## Minimum direct gaps of crystals of space group P3m1

For 11 crystals of space group P3m1, we calculated the minimum direct gaps with AM05 as implemented in SIESTA 5.4.2. The crystal structures had been relaxed beforehand with a different method, PBE. The calculations do not provide the mean atomic mass. It is obtained from the formula of each crystal.

\begin{tabular}{lrr}
\hline
crystal & minimum direct gap (eV) & mean atomic mass (u) \\
\hline
Al2InSb3 & 0.52 & 89.01 \\
MgCdSe2 & 1.42 & 73.66 \\
GaInP2 & 0.54 & 61.62 \\
CdZnS2 & 1.45 & 60.48 \\
Zn3SnO4 & 0.60 & 47.36 \\
AlGaInN3 & 0.87 & 42.26 \\
Al2GaInN4 & 1.12 & 36.82 \\
Y2Sc3AlN6 & 1.70 & 35.31 \\
Y3Al2BN6 & 1.95 & 34.63 \\
Sc3AlGa2N6 & 2.61 & 32.11 \\
SiC3 & 2.99 & 16.03 \\
\hline
\end{tabular}

On the whole, the minimum direct gap and the mean atomic mass move in opposite directions, with a larger minimum direct gap mostly matching a lower mean atomic mass. The tendency does not hold for MgCdSe2 and Zn3SnO4. Although MgCdSe2 has a larger minimum direct gap, 1.42 eV compared with 0.60 eV, its mean atomic mass of 73.66 u is higher than the 47.36 u of Zn3SnO4. The largest minimum direct gap in the table belongs to SiC3, at 2.99 eV, and the smallest minimum direct gap to Al2InSb3, at 0.52 eV. The 4 crystals that contain indium have a mean minimum direct gap of 0.76 eV, compared with 1.82 eV for the others.